This table covers 7 crystals that contain oxygen. Its columns hold the maximum atomic spin moment, density and mean nearest-neighbour distance, which we obtain from PBE calculations in VASP.

\begin{tabular}{lrrr}
\hline
crystal & max. spin moment of an atom (μB) & density (g/cm³) & mean nearest-neighbour distance (Å) \\
\hline
CaIrO3 (Cmcm) & 0.400 & 7.97 & 2.090 \\
BaZrRuPbO6 (P4mm) & 1.481 & 7.46 & 2.174 \\
La2FeBiO6 (P-6m2) & 3.438 & 6.50 & 2.186 \\
Sr3HfMn2O9 (P4/mmm) & 2.711 & 6.21 & 2.095 \\
NdCuO2 (R-3m) & 2.844 & 5.79 & 1.963 \\
Sr2VMnO6 (P4/mmm) & 2.864 & 5.45 & 2.070 \\
MnZn5O6 (P3m1) & 4.318 & 5.24 & 2.010 \\
\hline
\end{tabular}

Of all entries, MnZn5O6 shows the largest maximum atomic spin moment (4.318 μB), while CaIrO3 shows the smallest maximum atomic spin moment (0.400 μB). Crystals with a larger maximum atomic spin moment mostly have a lower density.

The tendency fails for La2FeBiO6 against NdCuO2: the maximum atomic spin moment of La2FeBiO6 is larger (3.438 μB versus 2.844 μB), and still its density is higher (6.50 g/cm³ versus 5.79 g/cm³). If we take the 3 crystals that contain manganese, their maximum atomic spin moment averages 3.298 μB. The rest average 2.041 μB.